We report the gap between filled and empty levels and maximum atomic spin moment of 10 point defects in crystals that contain bismuth, calculated at the LDA level with CP2K 2026.2. The crystal structures had previously been relaxed with r2SCAN.

```
crystal    crystal structure                                      defect  gap between filled and empty levels (eV)  max. spin moment of an atom (μB)
NaTi2BiO6                 R3  Ti vacancy (6-fold site), cell of 29 atoms                                      0.25                              0.85
BiVO4                 I4_1/a                                    3.12% Cl                                      0.27                              0.95
MoBiF6                   R-3         Bi-on-Mo antisite, cell of 32 atoms                                      1.16                              2.86
Na3BiO4                 P2/c                  Ge-doped, cell of 32 atoms                                      0.34                              0.49
BiFeO3                   R3c                  Mn-doped, cell of 30 atoms                                      0.24                              3.87
NaBiF4                  R-3m                  Cd-doped, cell of 24 atoms                                      0.00                              0.08
Bi2S3                      –           Sb-doped, sheet, cell of 30 atoms                                      0.38                              0.69
BiSeI                   Pnma                  Te-doped, cell of 24 atoms                                      0.16                              0.74
MnBi2Se4                C2/m                  Pb-doped, cell of 28 atoms                                      0.00                              4.57
Mg2BiAsO6               Cmcm                                     4.17% P                                      0.39                              0.72
```

Across the table, the maximum atomic spin moment spans from 0.08 μB in Cd-doped NaBiF4 up to 4.57 μB in Pb-doped MnBi2Se4. No clear relationship between the gap between filled and empty levels and the maximum atomic spin moment emerges from this table.